The table lists the density of states near the Fermi level, volume per atom and net spin moment per atom of 8 crystals of space group P4/mmm, calculated with PBE in CP2K. The column of mean atomic mass is taken from the formula of each crystal.

| crystal | DOS within 0.2 eV of the Fermi level (states/eV per atom) | volume per atom (Å³) | mean atomic mass (u) | net moment per atom (μB) |
|---|---|---|---|---|
| Mn2TeSe | 0.4 | 22.65 | 79 | 2.42 |
| MnFeNi6 | 0.7 | 11.41 | 58 | 1.28 |
| NbCrCN | 0.4 | 10.37 | 43 | 0.66 |
| FeCo2SnC | 0.5 | 11.61 | 61 | 0.55 |
| Ba2RuSnO6 | 0.3 | 14.37 | 59 | 0.22 |
| VPbSeO2 | 0.4 | 16.28 | 74 | 0.21 |
| Ba2VSnO6 | 0.3 | 13.88 | 54 | 0.10 |
| Al5NiW2 | 0.6 | 14.60 | 70 | 0.00 |

- Mn2TeSe has the largest volume per atom in the table (22.65 Å³). The smallest belongs to NbCrCN (10.37 Å³).
- A higher mean atomic mass mostly goes with a larger volume per atom.
- MnFeNi6 runs against this: its mean atomic mass is higher than that of Ba2VSnO6 (58 u against 54 u), yet its volume per atom is smaller (11.41 Å³ against 13.88 Å³).